Here we consider 13 crystals that contain germanium and report their longitudinal speed of sound and Debye temperature, which were calculated at the MACE-MPA-0 level with MACE 0.3.16.

| crystal | structure | longitudinal speed of sound (km/s) | elastic Debye temperature (K) |
|---|---|---|---|
| V2Mo2Si5Ge3 | Amm2 | 7.6 | 627 |
| Co8Si7Ge | Cm | 6.7 | 521 |
| Ru5Si2Ge | P2/m | 6.5 | 455 |
| WSiGe | Ibam | 6.4 | 523 |
| Si6GeSn2C3 | Cm | 5.8 | 384 |
| Si2GeSn | P-4m2 | 5.1 | 307 |
| Co6SiGeSn | P-6 | 5.1 | 333 |
| Si2GeSnC | Cm | 4.8 | 311 |
| Mg2Ge2As3P | C2 | 4.8 | 269 |
| WGeSn | C2/m | 4.8 | 334 |
| HfWSiGe | Pmmm | 4.7 | 297 |
| Pd3PtSi2Ge2 | Amm2 | 4.5 | 298 |
| SiGeS3O | P1 | 4.2 | 292 |

The highest longitudinal speed of sound in the table belongs to V2Mo2Si5Ge3 (7.6 km/s), and the lowest to SiGeS3O (4.2 km/s). Crystals with a higher Debye temperature tend to have a higher longitudinal speed of sound as well. Not every pair follows this pattern. Although Pd3PtSi2Ge2 has a higher Debye temperature than Mg2Ge2As3P, 298 K versus 269 K, its longitudinal speed of sound of 4.5 km/s is lower than that of Mg2Ge2As3P, which is 4.8 km/s.